### Zinc vacancies compared by maximum gap near the Fermi level and maximum atomic spin moment

For 6 zinc vacancies, the maximum gap near the Fermi level and maximum atomic spin moment were calculated with LAK using VASP 6.6.1, and the results are collected below. The structures used here come from an earlier relaxation with PBEsol.

```
crystal  crystal structure                                                                  defect  max. gap near the Fermi level (eV)  max. spin moment of an atom (μB)
Mg2ZnO3              P-3m1    Zn vacancy, +3% biaxial strain in the (0001) plane, cell of 23 atoms                                3.99                              0.20
ZnAl2O4             spinel                                            Zn vacancy, cell of 27 atoms                                4.58                              0.41
ZnGa2S4                I-4                                            Zn vacancy, cell of 34 atoms                                3.10                              0.25
MgZn4O5               Imm2                              Zn vacancy (site 1 of 2), cell of 29 atoms                                1.91                              0.30
MgZnSe2               P3m1  Zn vacancy, −0.8% biaxial strain in the (0001) plane, cell of 35 atoms                                2.52                              0.27
MgZnO2                R-3m  Zn vacancy, +2.4% biaxial strain in the (0001) plane, cell of 27 atoms                                3.55                              0.17
```

No clear link between the maximum atomic spin moment and the maximum gap near the Fermi level shows up in these results.